Calculations with PBE+U in VASP 6.6.1 give the formation energy, volume per atom and net spin moment per atom for the 13 crystals of space group Cmc2_1 that contain oxygen in the table below. Unlike the other columns, the mean atomic mass needs no calculation of this kind, since the formula alone fixes it.

```
crystal     formation energy (eV/atom)  volume per atom (Å³)  mean atomic mass (u)  net moment per atom (μB)
CaMg2Mn2O7                      −2.517                  10.4                  25.9                     0.500
Fe2SiO5                         −2.144                  10.8                  27.5                     0.000
Sc3NiO6                         −3.105                  11.3                  29.0                     0.300
ZnFeMo3O8                       −1.863                  12.4                  41.3                     0.154
KCo4SbO7                        −1.593                  12.9                  39.1                     0.000
SrTa2Ni2O9                      −2.457                  13.1                  50.8                     0.143
SrLuNi4O7                       −1.904                  13.1                  46.9                     0.077
Y3NiO6                          −3.221                  13.4                  42.1                     0.300
BaCaCr4O8                       −2.453                  13.7                  36.7                     0.000
SrTa2V2O9                       −3.044                  13.7                  49.7                     0.286
BaNb2Cr2O9                      −2.756                  13.8                  40.8                     0.429
VCd2SbO6                        −1.690                  14.0                  49.4                     0.000
La3NiO6                         −3.149                  15.9                  57.1                     0.300
```

Crystals with a larger net spin moment per atom mostly have a lower formation energy. One exception: CaMg2Mn2O7 has a larger net spin moment per atom than Sc3NiO6 (0.500 μB against 0.300 μB), while its formation energy is higher (−2.517 eV/atom against −3.105 eV/atom). A further exception is found for ZnFeMo3O8 and BaCaCr4O8. The net spin moment per atom of ZnFeMo3O8 is larger (0.154 μB against 0.000 μB), but its formation energy of −1.863 eV/atom is higher than the −2.453 eV/atom of BaCaCr4O8.